# Computed minimum direct gaps for crystals of space group I-4m2

Calculations with TPSS, performed in VASP, provide the minimum direct gaps of the 7 crystals of space group I-4m2 shown below. Before these calculations, all structures had been relaxed using PBE. Unlike the other columns, the mean atomic mass is derived from the formula rather than from the calculations.

| crystal | minimum direct gap (eV) | mean atomic mass (u) |
|---|---|---|
| ZrHfSi2O8 | 5.171 | 38 |
| La2Ti3ZnO10 | 2.378 | 40 |
| TaSi2BiO8 | 1.758 | 48 |
| La2Zr3ZnO10 | 2.999 | 49 |
| Si2Ge3Sn | 0.212 | 65 |
| ZnCd2Se3 | 0.833 | 88 |
| Cd5TeSe4 | 0.576 | 101 |

Among these crystals, ZrHfSi2O8 shows the largest minimum direct gap (5.171 eV), while Si2Ge3Sn shows the smallest (0.212 eV). A higher mean atomic mass tends to go with a smaller minimum direct gap, although the relation is not strict. Against this tendency, the minimum direct gap of La2Zr3ZnO10 is larger than that of La2Ti3ZnO10, 2.999 eV as opposed to 2.378 eV, even though La2Zr3ZnO10 has the higher mean atomic mass of the two (49 u as opposed to 40 u). Separating the 4 crystals that contain oxygen from the rest gives mean minimum direct gap values of 3.077 eV and 0.540 eV respectively.